## Values of band gaps for crystals that contain rubidium

For 14 crystals that contain rubidium, the band gaps were computed with PBEsol using Quantum ESPRESSO 7.5, and the results are given in the table. The crystal structures were relaxed beforehand with PBE. Values of the mean atomic mass come from the chemical formula alone and are not outputs of the calculations.

| crystal | structure | mean atomic mass (u) | band gap (eV) |
|---|---|---|---|
| Rb2MoCl6 | Fm-3m | 53 | 0.0 |
| RbLi2Au3 | P-3m1 | 115 | 0.0 |
| RbIn2MoF6 | Fm-3m | 53 | 0.0 |
| CsRbHf2Cu2N4 | I-42m | 76 | 0.2 |
| Rb2LiAu3 | P-3m1 | 128 | 0.3 |
| RbAu | CsCl type | 141 | 0.3 |
| RbInTe2 | I4/mcm | 114 | 1.1 |
| CsRbI8 | Pc | 123 | 1.7 |
| Rb2TiCl6 | Fm-3m | 48 | 2.1 |
| Rb2SnCl6 | Fm-3m | 56 | 2.4 |
| RbLaZrHfO6 | Cm | 59 | 3.2 |
| RbLi2I3 | Immm | 80 | 3.4 |
| Rb3BrCl2 | P-3m1 | 68 | 4.3 |
| Cs3RbCl4 | P4/mmm | 78 | 4.7 |

No clear relation between the mean atomic mass and the band gap is apparent in this table. Taken as a group, the 3 crystals that contain gold average 0.2 eV in band gap. The others average 2.1 eV. Whether every one of these crystals can actually be made is not settled by such calculations. Some are known only on paper.